Calculated density and mean nearest-neighbour distance of crystals that contain indium

We report the density and mean nearest-neighbour distance of 15 crystals that contain indium, calculated at the PBE level with CP2K 2026.2. The mean atomic mass comes from the formula alone and needs no calculation.

| crystal | structure | density (g/cm³) | mean nearest-neighbour distance (Å) | mean atomic mass (u) |
|---|---|---|---|---|
| In2Ni3Ag | I4mm | 8.634 | 2.580 | 85.60 |
| InAuSe | P4/mmm | 7.465 | 2.799 | 130.25 |
| AlIn3N4 | P3m1 | 5.971 | 2.077 | 53.43 |
| InBN2 | R3m | 5.859 | 1.718 | 38.41 |
| In2O3 | P-42_1c | 5.688 | 2.112 | 55.53 |
| In2PN | P-4m2 | 5.412 | 2.335 | 68.66 |
| InBAs2 | R3m | 5.324 | 2.253 | 68.87 |
| Sc3InN4 | C2/c | 5.322 | 2.231 | 38.21 |
| InAlN2 | P3m1 | 5.281 | 1.969 | 42.45 |
| GaIn4As4P | I-4m2 | 5.090 | 2.612 | 85.97 |
| InHgAsS3 | Cc | 5.071 | 2.450 | 81.09 |
| CaIn2As2 | P6_3/mmc | 4.983 | 2.807 | 83.91 |
| KIn2SbC | P4mm | 4.549 | 2.626 | 80.50 |
| Al2GaInAs3P | Pm | 4.222 | 2.467 | 61.78 |
| Al2InP3 | Imm2 | 3.207 | 2.409 | 43.62 |

CaIn2As2 shows the largest mean nearest-neighbour distance in the table, at 2.807 Å, while InBN2 shows the smallest, at 1.718 Å. Crystals with a higher mean atomic mass tend to have a larger mean nearest-neighbour distance as well. Compare In2Ni3Ag and KIn2SbC: the mean atomic mass is higher for In2Ni3Ag (85.60 u against 80.50 u), while the mean nearest-neighbour distance of In2Ni3Ag is smaller (2.580 Å against 2.626 Å). A similar mean atomic mass does not mean a similar mean nearest-neighbour distance: InBN2 and Sc3InN4 have 38.41 u and 38.21 u, but 1.718 Å and 2.231 Å.